### Point defects in crystals that contain tellurium: change in volume per atom and distance to the site's neighbours

For 12 point defects in crystals that contain tellurium, change in volume per atom and distance to the site's neighbours were calculated with SevenNet-0, using SevenNet 0.13.0. The results are tabulated below.

| crystal | crystal structure | defect | change in volume (%) | mean distance to neighbours (Å) |
|---|---|---|---|---|
| GeSn2Te2Se | P3m1 | In-doped, cell of 24 atoms | -0.5 | 3.19 |
| CuBiTeO | P4/nmm | N-doped, cell of 32 atoms | 0.5 | 2.31 |
| AgBiTe2 | R-3m | Sb-doped, cell of 28 atoms | -0.3 | 3.05 |
| Pb3TeSe2 | P-3m1 | Bi-doped, −1.5% biaxial strain in the (0001) plane, cell of 24 atoms | 0.3 | 3.22 |
| Li2Te | antifluorite | 12.5% As | -4.1 | 2.58 |
| Sn3Te2S | P-3m1 | Na-doped, cell of 24 atoms | -0.6 | 3.17 |
| PdTe | NiAs type | Au-doped, cell of 32 atoms | 0.9 | 2.95 |
| ReTeS | F-43m | 12.5% As | 0.1 | 2.48 |
| Zn3Te2Se | P3m1 | 16.7% Ga | 1.9 | 2.73 |
| Ni3TeO6 | R3 | N-doped, cell of 40 atoms | 0.3 | 2.03 |
| CaTe2 | Pa-3 | As-doped, cell of 24 atoms | -1.3 | 2.54 |
| LiGaTe2 | I-42d | Ge-doped, cell of 40 atoms | 0.2 | 2.69 |

The largest distance to the site's neighbours in the table belongs to Bi-doped Pb3TeSe2 (3.22 Å), the smallest to N-doped Ni3TeO6 (2.03 Å). No clear link between change in volume per atom and distance to the site's neighbours appears in these data. Averaged over the 3 crystals that contain selenium, distance to the site's neighbours is 3.05 Å. Over the remaining crystals it is 2.64 Å.